PET-OMAD-S+D3(BJ) calculations performed in UPET provide the maximum zone-centre phonon frequency without LO shift and minimum optical phonon frequency of the 16 crystals of space group I-4m2 collected here. Of the quantities in the table, the mean atomic mass alone is fixed by the formula and is not a calculated result.

```
crystal      max. phonon at Γ, no LO shift (cm⁻¹)  mean atomic mass (u)  min. optical phonon at Γ (cm⁻¹)
SnBiSbS4                                    246.0                  82.5                             -144
SnBiSbSe4                                   160.4                 109.3                              -99
RbZn2AsSe                                   245.5                  74.0                              -32
Cd5Te3Se2                                   187.3                 110.3                               26
Ga4InSb3As2                                 248.6                  90.9                               30
Mg5Te3Se2                                   303.8                  66.2                               33
Ga4InSb5                                    224.5                 100.3                               34
ZnCd2Te3                                    186.6                 112.2                               34
In5SbAs2P2                                  314.4                  90.8                               35
Zn5Te3Se2                                   227.8                  86.8                               41
Mg4CdS5                                     411.3                  37.0                               49
Al2GaSb2As                                  352.7                  73.7                               54
Al5As2P3                                    469.6                  37.8                               71
Ga4InN5                                     685.0                  46.4                               91
B5SbAs2P2                                   759.3                  38.8                              109
YSc2InN4                                    531.8                  43.7                              142
```

Maximum zone-centre phonon frequency without LO shift and mean atomic mass are negatively correlated in this set: crystals whose maximum zone-centre phonon frequency without LO shift is higher mostly have a lower mean atomic mass. Compared with RbZn2AsSe, In5SbAs2P2 combines a higher maximum zone-centre phonon frequency without LO shift (314.4 cm⁻¹ versus 245.5 cm⁻¹) with a higher mean atomic mass (90.8 u versus 74.0 u), contrary to the tendency stated above. The maximum zone-centre phonon frequency without LO shift ranges from 160.4 cm⁻¹ for SnBiSbSe4 to 759.3 cm⁻¹ for B5SbAs2P2. A negative entry in the phonon frequency table denotes an imaginary frequency, and it follows that the structure is not stable in this form.